Films with (10-10) faces: calculated minimum direct gap, electron affinity and ionisation energy

The table below lists the minimum direct gap, electron affinity and ionisation energy of 8 films with (10-10) faces, calculated at the PBE level with GPAW 26.7.0.

```
crystal,crystal structure,film,minimum direct gap (eV),electron affinity (eV),ionisation energy (eV)
MgTe(10-10),P6_3mc,4.0 Å,2.80,3.02,5.765
CdSe(10-10),wurtzite,3.8 Å,1.69,3.95,5.641
ZnS(10-10),P6_3mc,10.0 Å,1.89,3.95,5.843
SiPb(10-10),wurtzite,3.8 Å,1.04,4.08,4.725
TlBiTe2(10-10),R-3m,6.6 Å,0.19,4.29,4.432
Zn3Cd3TeSe3S2(10-10),P31m,18.9 Å,1.29,4.33,5.617
CdS(10-10),wurtzite,14.5 Å,1.33,4.62,5.957
ZnO(10-10),–,"14 Å, Zn at the surface",0.84,4.96,5.796
```

The electron affinity tends to decrease as the minimum direct gap increases, so that crystals whose minimum direct gap is larger mostly show a smaller electron affinity. Not all pairs follow the trend. For CdS(10-10), the minimum direct gap is larger than for SiPb(10-10) (1.33 eV against 1.04 eV), while the electron affinity of CdS(10-10) (4.62 eV) is larger than that of SiPb(10-10) (4.08 eV). The minimum direct gap is largest for MgTe(10-10) (2.80 eV) and smallest for TlBiTe2(10-10) (0.19 eV).